This table holds calculated density of states near the Fermi level and maximum atomic spin moment for 6 films that contain oxygen. The method is LDA, and the program is Quantum ESPRESSO 7.5. Structures were relaxed beforehand with PBE.

| crystal | crystal structure | film | DOS within 0.2 eV of the Fermi level (states/eV per atom) | max. spin moment of an atom (μB) |
|---|---|---|---|---|
| TiRuO4(010) | Cmmm | 13.3 Å | 0.64 | 0.4 |
| MnO(110) | rock salt | 9.4 Å | 0.66 | 3.8 |
| V2SO3(100) | – | 9 Å, S at the surface | 0.51 | 1.0 |
| V2SeO3(100) | – | 9 Å, Se at the surface | 0.50 | 1.0 |
| VO2(100) | – | 9 Å, O at the surface | 0.53 | 0.9 |
| Mn3Cu2O5(001) | – | 11 Å, Cu at the surface | 0.44 | 3.6 |

Of all entries, MnO(110) has the largest maximum atomic spin moment (3.8 μB) and TiRuO4(010) the smallest (0.4 μB). No clear link between maximum atomic spin moment and density of states near the Fermi level appears here.